Calculated density of states near the Fermi level and surface energy of films with (100) faces

For 11 films with (100) faces, we collect here the density of states near the Fermi level and surface energy as calculated with PBEsol using the unnamed plane-wave code.

\begin{tabular}{lrrrr}
\hline
crystal & crystal structure & film & DOS within 0.2 eV of the Fermi level (states/eV per atom) & surface energy (J/m²) \\
\hline
ScPd7As2(100) & I4/mmm & 8.0 Å & 0.4 & 1.4 \\
RuSn2(100) & I4/mcm & 15.9 Å & 0.7 & 1.3 \\
CoIrSiGe(100) & P2\_1 & 9.2 Å & 0.8 & 1.9 \\
Zr2N(100) & rutile & 13.4 Å & 0.8 & 2.6 \\
ThOs2Si2(100) & I4/mmm & 4.2 Å & 0.9 & 2.5 \\
Nb7Ru(100) & I4/mmm & 9.1 Å & 1.0 & 2.5 \\
Ni4SiGe(100) & Pmn2\_1 & 3.7 Å & 1.0 & 2.0 \\
V8Au(100) & I4/mmm & 8.9 Å & 1.1 & 3.1 \\
VNi2(100) & Immm & 6.2 Å & 1.2 & 3.0 \\
Nb8Au(100) & I4/mmm & 9.7 Å & 1.2 & 3.0 \\
Co4Pd3(100) & C2/m & 5.2 Å & 1.2 & 2.3 \\
\hline
\end{tabular}

The density of states near the Fermi level and the surface energy tend to rise together, with a higher density of states near the Fermi level generally accompanied by a higher surface energy. Ni4SiGe(100) does not fit this tendency: its density of states near the Fermi level is higher than that of Zr2N(100) (1.0 states/eV per atom against 0.8 states/eV per atom), yet its surface energy is lower (2.0 J/m² against 2.6 J/m²). At one end of the range sits V8Au(100), with a surface energy of 3.1 J/m². At the other end is RuSn2(100), with 1.3 J/m².